Calculated band gaps of crystals of space group P-6m2

The table below lists the band gaps of 9 crystals of space group P-6m2, calculated with HSE06 in VASP. The crystal structures were relaxed beforehand with PBEsol. The column for mean atomic mass requires no calculation of the kind described above. It is determined by the formula.

```
crystal,band gap (eV),mean atomic mass (u)
Sn2SbBr,0.0,110
MgSnO2,0.0,44
BaLa3As3S,1.2,101
Sc2ZnGeO6,1.4,32
LiScSe2,1.5,52
Sc2ZnSnO6,1.7,37
Sc2ZnSiO6,2.0,28
LiScS2,2.0,29
AlGaIn2O6,3.6,42
```

In most cases, a crystal with a larger band gap has a lower mean atomic mass. AlGaIn2O6 and Sc2ZnGeO6 run against this tendency. AlGaIn2O6 has the larger band gap of the two (3.6 eV against 1.4 eV), yet its mean atomic mass is higher (42 u against 32 u). Of the crystals in the table, 3 contain tin. Their mean band gap is 0.6 eV, while that of the other crystals is 1.9 eV. The band gap is not monotonic in the series Sc2ZnSiO6 2.0 eV, Sc2ZnGeO6 1.4 eV, Sc2ZnSnO6 1.7 eV, in which one element descends through its group.